The table lists 13 crystals with the hcp structure with their density of states near the Fermi level, maximum zone-centre phonon frequency without LO shift and lattice parameter c. All values were calculated with r2SCAN in the unnamed code.

| crystal | DOS within 0.2 eV of the Fermi level (states/eV per atom) | max. phonon at Γ, no LO shift (cm⁻¹) | c (Å) |
|---|---|---|---|
| Pb | 0.520 | 56.45 | 5.80 |
| Sn | 0.496 | 90.63 | 5.40 |
| Ge | 0.403 | 101.30 | 4.80 |
| Lu | 1.642 | 127.15 | 5.45 |
| Y | 1.873 | 158.72 | 5.69 |
| Ta | 1.218 | 192.24 | 5.12 |
| Pd | 2.174 | 213.55 | 4.63 |
| Os | 0.554 | 219.82 | 4.32 |
| Sc | 1.931 | 236.86 | 5.19 |
| Cu | 0.311 | 258.53 | 4.13 |
| Al | 0.378 | 326.61 | 4.69 |
| Fe | 1.151 | 339.28 | 3.84 |
| Be | 0.064 | 713.74 | 3.56 |

Compare the maximum zone-centre phonon frequency without LO shift with the lattice parameter c. In most cases the crystal whose maximum zone-centre phonon frequency without LO shift is higher has the smaller lattice parameter c. Y and Sn break the pattern. With 158.72 cm⁻¹ against 90.63 cm⁻¹, Y has the higher maximum zone-centre phonon frequency without LO shift. Its lattice parameter c of 5.69 Å is larger than the 5.40 Å of Sn.